Crystals with the zinc-blende structure: lattice thermal conductivity at 300 K, elastic constant C11 and band gap

So what's in the table: 8 crystals with the zinc-blende structure, with lattice thermal conductivity at 300 K, elastic constant C11 and band gap for each, worked out using PBEsol in the unnamed plane-wave code.

| crystal | lattice thermal conductivity at 300 K (W/(m K)) | C11 (GPa) | band gap (eV) |
|---|---|---|---|
| CdS | 15.60 | 74 | 1.012 |
| InSb | 14.04 | 61 | 0.000 |
| GaAs | 37.65 | 110 | 0.420 |
| CdTe | 6.62 | 53 | 0.649 |
| MgO | 110.32 | 146 | 3.486 |
| SiC | 451.62 | 390 | 1.243 |
| InP | 66.43 | 95 | 0.569 |
| GaP | 103.08 | 135 | 1.458 |

- The largest band gap in the table belongs to MgO, at 3.486 eV, and the smallest to InSb, at 0.000 eV.
- Roughly speaking, crystals with a larger band gap tend to have a higher lattice thermal conductivity at 300 K too.
- It doesn't hold for CdS compared with InP. Its band gap is larger (1.012 eV against 0.569 eV), yet its lattice thermal conductivity at 300 K, at 15.60 W/(m K), is lower than that of InP, at 66.43 W/(m K).